Results for crystals that contain phosphorus: elastic constant C33 and elastic constant C44

UPET was used with PET-OMat-S to calculate the elastic constant C33 and elastic constant C44 of 17 crystals that contain phosphorus. The table gives the results.

```json
[
  {"crystal": "Sr2SnSbP2", "structure": "P4mm", "C33 (GPa)": 102, "C44 (GPa)": 14.82},
  {"crystal": "NaBiPI", "structure": "R3m", "C33 (GPa)": 43, "C44 (GPa)": 15.19},
  {"crystal": "InHgPSe", "structure": "R3m", "C33 (GPa)": 98, "C44 (GPa)": 19.08},
  {"crystal": "In4SbAs2P", "structure": "R3m", "C33 (GPa)": 86, "C44 (GPa)": 20.19},
  {"crystal": "In7As5P2", "structure": "R3m", "C33 (GPa)": 100, "C44 (GPa)": 23.74},
  {"crystal": "CdCuGe2P4", "structure": "I-4", "C33 (GPa)": 94, "C44 (GPa)": 39.96},
  {"crystal": "CdSnP2", "structure": "I-42d", "C33 (GPa)": 79, "C44 (GPa)": 40.75},
  {"crystal": "Al2GaP3", "structure": "P3m1", "C33 (GPa)": 162, "C44 (GPa)": 42.74},
  {"crystal": "GaAlP2", "structure": "R3m", "C33 (GPa)": 161, "C44 (GPa)": 43.38},
  {"crystal": "InBP2", "structure": "P3m1", "C33 (GPa)": 225, "C44 (GPa)": 45.19},
  {"crystal": "Al2TlP3", "structure": "I-4m2", "C33 (GPa)": 98, "C44 (GPa)": 49.97},
  {"crystal": "Hf2Si2PI", "structure": "P4mm", "C33 (GPa)": 79, "C44 (GPa)": 50.47},
  {"crystal": "Ga2AsP", "structure": "P-4m2", "C33 (GPa)": 107, "C44 (GPa)": 53.88},
  {"crystal": "Ti2V2Si4As3P", "structure": "I4mm", "C33 (GPa)": 258, "C44 (GPa)": 86.97},
  {"crystal": "LiMgCo12P8", "structure": "P-6m2", "C33 (GPa)": 285, "C44 (GPa)": 95.27},
  {"crystal": "TaVMoP3", "structure": "P3m1", "C33 (GPa)": 407, "C44 (GPa)": 177.82},
  {"crystal": "TaWMoP3", "structure": "R3", "C33 (GPa)": 449, "C44 (GPa)": 179.37}
]
```

TaWMoP3 has the highest elastic constant C44 in the table, at 179.37 GPa. Sr2SnSbP2 has the lowest, at 14.82 GPa. The elastic constant C33 tends to follow the elastic constant C44. It is mostly higher where the elastic constant C44 is higher. Hf2Si2PI and Sr2SnSbP2 break the tendency. With 50.47 GPa, the elastic constant C44 of Hf2Si2PI is higher than the 14.82 GPa of Sr2SnSbP2. Its elastic constant C33, 79 GPa, is lower than the 102 GPa of Sr2SnSbP2.